**Crystals of space group P3m1 and their calculated elastic constant C13, elastic constant C11 and mean nearest-neighbour distance**

Calculated values of the elastic constant C13, elastic constant C11 and mean nearest-neighbour distance for 16 crystals of space group P3m1 are summarized below. The calculations used PET-OMAD-S as implemented in UPET 0.3.1.

| crystal | C13 (GPa) | C11 (GPa) | mean nearest-neighbour distance (Å) |
|---|---|---|---|
| GaInBi2 | 21.2 | 55.2 | 2.7904 |
| Al2InSb2As | 28.9 | 84.5 | 2.6241 |
| MgZn2TeSe2 | 32.7 | 82.6 | 2.4852 |
| Al2InBiAs2 | 34.1 | 75.8 | 2.5589 |
| MgCdSe2 | 34.5 | 65.3 | 2.5916 |
| Cd2HgSe3 | 36.5 | 75.2 | 2.6379 |
| GaAgTeSe | 55.3 | 80.6 | 2.7521 |
| CuBSe2 | 58.0 | 99.8 | 2.1112 |
| ZrSi7C8 | 67.8 | 394.2 | 1.9055 |
| Al2GaIn3N6 | 89.0 | 256.8 | 1.9964 |
| TiWSi2C4 | 123.4 | 338.1 | 1.9247 |
| HfTi2CN2 | 156.6 | 461.2 | 2.1477 |
| HfTi5CN5 | 171.6 | 465.6 | 2.1229 |
| TiTaCN | 199.8 | 459.1 | 2.1873 |
| WMoC | 215.9 | 419.7 | 2.1068 |
| Ta4VWC6 | 234.8 | 514.8 | 2.1758 |

As a rule, though not without exceptions, the crystals with the higher elastic constants C13 also show the higher elastic constants C11. Compared with Al2InSb2As, Cd2HgSe3 has a higher elastic constant C13 (36.5 GPa versus 28.9 GPa) but an elastic constant C11 that is lower (75.2 GPa versus 84.5 GPa), contrary to the general tendency. Taking only the 7 crystals that contain carbon, the mean elastic constant C11 comes to 436.1 GPa. Over all other entries it is 97.3 GPa.